## Antimony vacancies: density of states near the Fermi level and defect formation energy

The table below lists the density of states near the Fermi level and defect formation energy of 14 antimony vacancies, calculated with PBEsol in Quantum ESPRESSO.

| crystal | crystal structure | defect | DOS within 0.4 eV of the Fermi level (states/eV per atom) | defect formation energy (eV) |
|---|---|---|---|---|
| TiGeSb | P4/nmm | Sb vacancy, cell of 23 atoms | 0.594 | 2.838 |
| Co2Sb | P4/nmm | Sb vacancy, cell of 23 atoms | 1.355 | 2.852 |
| Au5Sb | R32 | Sb vacancy, cell of 23 atoms | 0.329 | 0.969 |
| CdSnSb2 | P3m1 | Sb vacancy (next to 3 Cd and 1 Sn), cell of 35 atoms | 0.257 | 0.900 |
| CaZn2SbAs | P3m1 | Sb vacancy, cell of 29 atoms | 0.132 | 2.006 |
| MgCuSb | I-4m2 | Sb vacancy, −1.5% biaxial strain in the (001) plane, cell of 23 atoms | 0.172 | 2.565 |
| Sb2Te3 | Immm | Sb vacancy (site 2 of 2), cell of 29 atoms | 0.553 | 0.074 |
| CrSb2 | I4/mcm | Sb vacancy, cell of 23 atoms | 0.734 | 1.489 |
| LiMgSb | half-Heusler | Sb vacancy, cell of 23 atoms | 0.174 | 2.318 |
| AlInSbN | R3m | Sb vacancy, cell of 27 atoms | 0.206 | 0.421 |
| Zn2Ni2SbAs | P4mm | Sb vacancy, cell of 23 atoms | 0.473 | 1.666 |
| TiSb2 | I4/mcm | Sb vacancy, cell of 23 atoms | 0.595 | 1.846 |
| Ga3Sb2P | P3m1 | Sb vacancy (site 2 of 2), cell of 23 atoms | 0.169 | 2.275 |
| Ga3SbAsP | P3m1 | Sb vacancy, cell of 23 atoms | 0.121 | 1.909 |

The density of states near the Fermi level does not follow the defect formation energy in any clear way here. With a defect formation energy of 2.838 eV, the Sb vacancy in TiGeSb is very close to the Sb vacancy in Co2Sb at 2.852 eV. In density of states near the Fermi level, however, the two are well apart, at 0.594 states/eV per atom and 1.355 states/eV per atom. The density of states near the Fermi level ranges from 0.121 states/eV per atom for the Sb vacancy in Ga3SbAsP up to 1.355 states/eV per atom for the Sb vacancy in Co2Sb.

The defect energies are for neutral defects and for atoms exchanged with the pure elements.